# Values of volume per atom and density for a set of crystals that contain boron

The numbers below are calculated, not measured. They give volume per atom and density for 9 crystals that contain boron, from PBE runs in the unnamed plane-wave code. The mean atomic mass is listed for reference. It was not computed. It is fixed by the formula.

```json
[
  {"crystal": "Cs2B", "structure": "antifluorite", "mean atomic mass (u)": 92, "volume per atom (Å³)": 47.76, "density (g/cm³)": 3.2},
  {"crystal": "BSe", "structure": "P6_3/mmc", "mean atomic mass (u)": 45, "volume per atom (Å³)": 13.22, "density (g/cm³)": 5.6},
  {"crystal": "BBi", "structure": "CsCl type", "mean atomic mass (u)": 110, "volume per atom (Å³)": 19.00, "density (g/cm³)": 9.6},
  {"crystal": "Ti3B4", "structure": "P6/mmm", "mean atomic mass (u)": 27, "volume per atom (Å³)": 12.41, "density (g/cm³)": 3.6},
  {"crystal": "ZrB2", "structure": "Pmmm", "mean atomic mass (u)": 38, "volume per atom (Å³)": 14.90, "density (g/cm³)": 4.2},
  {"crystal": "B3As4", "structure": "I-43d", "mean atomic mass (u)": 47, "volume per atom (Å³)": 15.54, "density (g/cm³)": 5.1},
  {"crystal": "Mg2B3", "structure": "P4_2/mcm", "mean atomic mass (u)": 16, "volume per atom (Å³)": 14.14, "density (g/cm³)": 1.9},
  {"crystal": "B3C2", "structure": "R3m", "mean atomic mass (u)": 11, "volume per atom (Å³)": 7.45, "density (g/cm³)": 2.5},
  {"crystal": "Zr2B3", "structure": "P-3m1", "mean atomic mass (u)": 43, "volume per atom (Å³)": 13.20, "density (g/cm³)": 5.4}
]
```

Now compare volume per atom and mean atomic mass. Crystals with a larger volume per atom mostly have a higher mean atomic mass as well. This is a tendency, not a strict rule. The trend does not hold for every pair. Compare ZrB2 with BSe. The volume per atom of ZrB2 is 14.90 Å³, that of BSe is 13.22 Å³. But the mean atomic mass of ZrB2 is lower, at 38 u against 45 u. In this set, Cs2B has the largest volume per atom: 47.76 Å³. B3C2 lies at the other end, with 7.45 Å³.